We calculated the band gap, surface energy, mean nearest-neighbour distance and ionisation energy of 8 films with (100) faces. The method was PBEsol, and the runs were done in VASP.

| crystal | crystal structure | film | band gap (eV) | surface energy (J/m²) | mean nearest-neighbour distance (Å) | ionisation energy (eV) |
|---|---|---|---|---|---|---|
| MgHg4Te5(100) | I-4m2 | 4.6 Å | 1.339 | 0.2 | 2.746 | 5.2 |
| AlIn2SbP2(100) | Imm2 | 4.2 Å | 1.369 | 0.5 | 2.452 | 5.1 |
| Y2Sc3N5(100) | C2/m | 9.5 Å | 0.303 | 2.9 | 2.137 | 3.1 |
| Sc3Al2N5(100) | C2/m | 13.2 Å | 0.884 | 3.1 | 2.029 | 4.1 |
| HfO2(100) | I4_1/amd | 6.0 Å | 3.924 | 1.2 | 1.975 | 6.5 |
| Mg2Sn3O8(100) | C2/m | 4.9 Å | 2.874 | 0.6 | 1.971 | 6.1 |
| Al2O3(100) | C2/m | 17.2 Å | 4.334 | 0.8 | 1.790 | 6.9 |
| SiGeO4(100) | Cmmm | 9.1 Å | 2.501 | 1.4 | 1.772 | 7.8 |

In the table, Al2O3(100) has the largest band gap. That value is 4.334 eV. At the other end sits Y2Sc3N5(100), with 0.303 eV. Put the ionisation energy next to the band gap. Where the ionisation energy is higher, the band gap is mostly larger as well. Not every pair follows this. For SiGeO4(100), the ionisation energy is 7.8 eV, above the 6.5 eV of HfO2(100). But the band gap of SiGeO4(100) is 2.501 eV, which is smaller than the 3.924 eV of HfO2(100). 4 of the crystals contain oxygen. Their average band gap comes to 3.408 eV. The other crystals average 0.974 eV.